Calculated values of mean nearest-neighbour distance and maximum zone-centre phonon frequency without LO shift are reported here for 15 crystals that contain indium. They were obtained with UPET at the PET-MAD-S 1.6+D3(BJ) level.

| crystal | structure | mean nearest-neighbour distance (Å) | max. phonon at Γ, no LO shift (cm⁻¹) |
|---|---|---|---|
| Ga2InAs3 | P3m1 | 2.4830 | 257.56 |
| AlInAsP | R3m | 2.4630 | 377.19 |
| In4Te2SeS | P3m1 | 2.7100 | 244.64 |
| InTeCl | P6_3mc | 2.8317 | 218.43 |
| GaIn3Te4 | Pm | 2.7306 | 240.15 |
| AlIn2P3 | P3m1 | 2.4455 | 435.96 |
| InB5Sb3N3 | C2 | 1.7178 | 1428.95 |
| GaInS3 | Cmc2_1 | 2.3295 | 385.05 |
| InB5PN5 | Cm | 1.5433 | 1394.65 |
| InAlN2 | R-3m | 2.1291 | 663.94 |
| GaInO3 | Cmc2_1 | 1.9092 | 723.64 |
| In2BiSbTe6 | Cm | 2.9629 | 172.90 |
| YAl2InN4 | Pmm2 | 2.0975 | 719.77 |
| InSbTe2Se | R3m | 2.9175 | 188.05 |
| VInN2Cl2 | Cm | 2.0610 | 856.11 |

The mean nearest-neighbour distance and the maximum zone-centre phonon frequency without LO shift are inversely correlated in this set: a larger mean nearest-neighbour distance is mostly accompanied by a lower maximum zone-centre phonon frequency without LO shift. AlIn2P3 and GaInS3 provide a counterexample. The mean nearest-neighbour distance of AlIn2P3 is larger (2.4455 Å against 2.3295 Å), but the maximum zone-centre phonon frequency without LO shift of AlIn2P3 is higher (435.96 cm⁻¹ against 385.05 cm⁻¹). The values of maximum zone-centre phonon frequency without LO shift span the interval between 172.90 cm⁻¹, for In2BiSbTe6, and 1428.95 cm⁻¹, for InB5Sb3N3.